Table of calculated band gaps for crystals that contain barium

The table below lists the band gaps of 19 crystals that contain barium, calculated with r2SCAN in GPAW. The mean atomic mass requires no calculation of the crystal, as it is fixed by the chemical formula.

```
crystal        structure  mean atomic mass (u)  band gap (eV)
BaAu5             P6/mmm                   187            0.0
BaSn2AsP            P4mm                    96            0.0
BaPt5             P6/mmm                   185            0.0
BaSi2             P6/mmm                    64            0.0
Ba2VSbN4            P4mm                    63            0.0
Ba3Nb2SnO9         P-3m1                    57            0.0
Ba2Ni5Ge4           C2/m                    78            0.0
BaSb               P-6m2                   130            0.4
BaTeS2           P-42_1m                    82            1.5
BaTi2SnO6         P4/mmm                    45            1.7
BaCdFeH6           F-43m                    35            1.9
Ba4Ti3O10           Cmce                    50            2.3
Ba2SrHfTi2O9        Cmmm                    52            2.5
BaCaO2             P-6m2                    52            3.1
Ba3SrNb2O9         P-3m1                    55            3.4
Ba2SrCaZr4O12     I4/mmm                    48            3.8
BaSrZrHfO6          P4mm                    59            3.9
K2BaMgP2O8         P-3m1                    31            6.3
BaSO4               Cmcm                    39            6.4
```

Dividing the table into the 10 crystals that contain oxygen and the remainder gives mean band gaps of 3.3 eV and 0.4 eV, respectively. Across the table, the mean atomic mass tends to decrease as the band gap increases, though not in every case. One departure from the trend concerns BaSrZrHfO6 and BaTi2SnO6. With a band gap of 3.9 eV, BaSrZrHfO6 lies above BaTi2SnO6 at 1.7 eV, but its mean atomic mass, 59 u, is higher than that of BaTi2SnO6, 45 u. Another exception is found for BaTeS2 and Ba3Nb2SnO9. Although BaTeS2 has the larger band gap, at 1.5 eV against 0.0 eV, its mean atomic mass of 82 u is higher than the 57 u obtained for Ba3Nb2SnO9.